Point defects in crystals that contain silver, computed density of states near the Fermi level and defect formation energy

Calculated values of density of states near the Fermi level and defect formation energy for 17 point defects in crystals that contain silver follow. Method: PBEsol. Program: GPAW.

| crystal | crystal structure | defect | DOS within 0.4 eV of the Fermi level (states/eV per atom) | defect formation energy (eV) |
|---|---|---|---|---|
| Li2AlAg | F-43m | Al-on-Li antisite (next to 4 Al and 4 Li), cell of 32 atoms | 0.307 | 0.05 |
| Mg6AgAu | P4/mmm | Mg-on-Au antisite, cell of 32 atoms | 0.358 | 1.80 |
| Li4InAg2Bi | R3m | Li-on-Ag antisite (next to 1 Bi, 3 In and 10 Li), cell of 32 atoms | 0.261 | 0.05 |
| BaAg5 | P6/mmm | Ag vacancy (6-fold site), cell of 35 atoms | 0.424 | 0.54 |
| AlCu2Ag2 | I4mm | Al-on-Cu antisite (13-fold site), cell of 25 atoms | 0.263 | −0.72 |
| MgZnAg6 | P4/mmm | Mg interstitial, cell of 33 atoms | 0.271 | 1.37 |
| Al3Ag | Cmmm | Ag-on-Al antisite (next to 4 Ag and 8 Al), cell of 32 atoms | 0.357 | −0.18 |
| Ta3Ag | Pm-3n | Ta-on-Ag antisite, cell of 32 atoms | 1.001 | −1.82 |
| Al2CoAg | P4/mmm | Co-on-Ag antisite, −2.4% biaxial strain in the (001) plane, cell of 32 atoms | 0.455 | −0.14 |
| Al3Cu2Ag | P2/m | Ag vacancy, cell of 35 atoms | 0.326 | 0.71 |
| Al6Ag | C2/m | Ag-on-Al antisite (next to 3 Ag and 9 Al), cell of 28 atoms | 0.409 | −0.19 |
| Li2ScAg2 | C2/m | Li-on-Ag antisite, cell of 30 atoms | 0.470 | 0.73 |
| Li6ZnAg | R-3m | Ag-on-Zn antisite, cell of 32 atoms | 0.407 | −0.23 |
| Al3Cu3AgPt5 | P2/m | Ag-on-Cu antisite (next to 2 Ag, 4 Al and 6 Pt), cell of 24 atoms | 0.218 | 0.56 |
| ZrAg | R-3m | Ag-on-Zr antisite, cell of 32 atoms | 0.861 | −0.12 |
| Cu3Ag | Cu3Au type | H interstitial, cell of 33 atoms | 0.293 | 0.08 |
| AlAgTe2 | R-3m | Te-on-Ag antisite, cell of 28 atoms | 0.323 | 0.62 |

The density of states near the Fermi level and the defect formation energy show no consistent connection here. Although the Mg-on-Au antisite in Mg6AgAu and the Ag-on-Al antisite in Al3Ag are close in density of states near the Fermi level (0.358 states/eV per atom and 0.357 states/eV per atom), the defect formation energy of the Mg-on-Au antisite in Mg6AgAu is 1.80 eV and that of the Ag-on-Al antisite in Al3Ag is −0.18 eV.

Defects are neutral. Energies refer to atoms exchanged with the pure elements.